### The band gap and density of crystals of three elements

The table lists the calculated band gap and density of 11 crystals of three elements, obtained at the PBE+D3(BJ) level with CP2K. PBE+D3(BJ) usually gives band gaps that are smaller than those found by measurement.

```json
[
  {"crystal": "CuHgCl4", "structure": "P-4m2", "band gap (eV)": 0.4, "density (g/cm³)": 4.41},
  {"crystal": "HgCdTe2", "structure": "P-6m2", "band gap (eV)": 0.0, "density (g/cm³)": 6.89},
  {"crystal": "Cd3Te2Se", "structure": "P3m1", "band gap (eV)": 0.3, "density (g/cm³)": 5.63},
  {"crystal": "K5AgSe3", "structure": "P-62m", "band gap (eV)": 1.2, "density (g/cm³)": 2.84},
  {"crystal": "Ge2N2O", "structure": "Cmc2_1", "band gap (eV)": 2.6, "density (g/cm³)": 4.53},
  {"crystal": "HgZnTe2", "structure": "P-4m2", "band gap (eV)": 0.2, "density (g/cm³)": 6.77},
  {"crystal": "Ga6PN5", "structure": "P3m1", "band gap (eV)": 0.0, "density (g/cm³)": 5.58},
  {"crystal": "Al3SbP2", "structure": "Imm2", "band gap (eV)": 0.7, "density (g/cm³)": 3.20},
  {"crystal": "K2Sn2O3", "structure": "R-3m", "band gap (eV)": 1.1, "density (g/cm³)": 3.99},
  {"crystal": "LaZn2Al2", "structure": "P-3m1", "band gap (eV)": 0.0, "density (g/cm³)": 4.86},
  {"crystal": "InAu3O2", "structure": "R-3m", "band gap (eV)": 0.0, "density (g/cm³)": 10.46}
]
```

The highest density belonged to InAu3O2 (10.46 g/cm³), the lowest to K5AgSe3 (2.84 g/cm³). Where the band gap was larger, the density was usually lower. Not every pair followed this tendency. Ge2N2O had the larger band gap (2.6 eV against 0.7 eV for Al3SbP2), yet its density was higher: 4.53 g/cm³ against 3.20 g/cm³. The comparison of HgZnTe2 with LaZn2Al2 turned up a further case. The band gap of HgZnTe2 was larger (0.2 eV versus 0.0 eV), and yet the density of HgZnTe2 was higher (6.77 g/cm³ versus 4.86 g/cm³).